10 crystals that contain hafnium listed. Their mean nearest-neighbour distance and longitudinal speed of sound were calculated with SevenNet-l3i5, run in SevenNet 0.13.0.

| crystal | structure | mean nearest-neighbour distance (Å) | longitudinal speed of sound (km/s) |
|---|---|---|---|
| Sr2HfSnO6 | P4/m | 2.1934 | 6.31 |
| ZrHf3O8 | P-1 | 2.0595 | 4.94 |
| HfMoN | P3m1 | 2.1476 | 5.68 |
| HfTiTaN3 | P3m1 | 2.1807 | 5.77 |
| CaHfO2F2 | R3m | 2.1610 | 5.63 |
| ZrHfS4 | P2_1/m | 2.5743 | 4.70 |
| Hf2TiNb2C5 | R3m | 2.2522 | 7.21 |
| ZrHf2C2N | P-3m1 | 2.2926 | 6.26 |
| HfTi2WSi4 | Pmm2 | 2.5983 | 5.44 |
| HfRuSn2O6 | C2/m | 2.1165 | 5.35 |

Mean nearest-neighbour distance shows no clear dependence on longitudinal speed of sound in these rows. Mean nearest-neighbour distance runs from 2.0595 Å for ZrHf3O8 up to 2.5983 Å for HfTi2WSi4.